Listed: density of states near the Fermi level and lattice parameter a of 6 crystals of space group P4mm that contain boron, computed with PBEsol in VASP.

| crystal | DOS within 0.2 eV of the Fermi level (states/eV per atom) | a (Å) |
|---|---|---|
| CaZrPt6B | 0.28 | 3.9903 |
| CaZrNi6B | 0.41 | 3.7292 |
| ScCoBC | 0.58 | 3.3864 |
| ScFeBC | 0.60 | 3.3520 |
| ScMnBC | 0.71 | 3.3386 |
| SmB5C | 1.40 | 4.1280 |

Knowing the lattice parameter a of a crystal here says little about its density of states near the Fermi level.